Below are calculated values of effective electron mass and density for 19 crystals that contain oxygen. The calculations used PBEsol in the unnamed plane-wave code.

| crystal | structure | electron mass (mₑ) | density (g/cm³) |
|---|---|---|---|
| LuTaO4 | P2_1 | 1.72 | 10.140 |
| La2MgSiO6 | R-3 | 1.01 | 6.468 |
| Hf3GeO8 | C2 | 0.71 | 3.708 |
| Zn2GeO3 | Imm2 | 0.62 | 5.380 |
| ZrSi2O6 | C222 | 0.62 | 2.622 |
| BaZrAl2O6 | P4/mmm | 0.59 | 6.054 |
| BaCaZr2O6 | Pm | 0.58 | 5.274 |
| GaBiO3 | C2/m | 0.55 | 7.561 |
| KTl2AsO4 | I-42m | 0.51 | 6.334 |
| BaSr2Zr3O9 | P-3m1 | 0.49 | 5.666 |
| Li4Mg2SiGeO8 | Pm | 0.47 | 3.024 |
| MgSn3O4 | P-1 | 0.46 | 5.399 |
| LaYGe2O7 | C2 | 0.46 | 4.994 |
| Mg5Sn2O7 | C2/m | 0.39 | 4.524 |
| Pb3O4 | P4_2/mbc | 0.36 | 8.748 |
| ScGa3O6 | R-3 | 0.34 | 5.432 |
| GaAgO2 | R-3m | 0.33 | 7.306 |
| ZnAlInO4 | Imma | 0.25 | 5.810 |
| MgZn4O5 | Cm | 0.18 | 5.154 |

The density and the effective electron mass show no clear relation in this table. The 3 crystals that contain silicon have a mean density of 4.038 g/cm³. The others have a mean of 6.093 g/cm³. LuTaO4 has the highest density in the table, at 10.140 g/cm³. ZrSi2O6 has the lowest, at 2.622 g/cm³.

Not every crystal here is known to be makeable. Some of them exist only as calculations.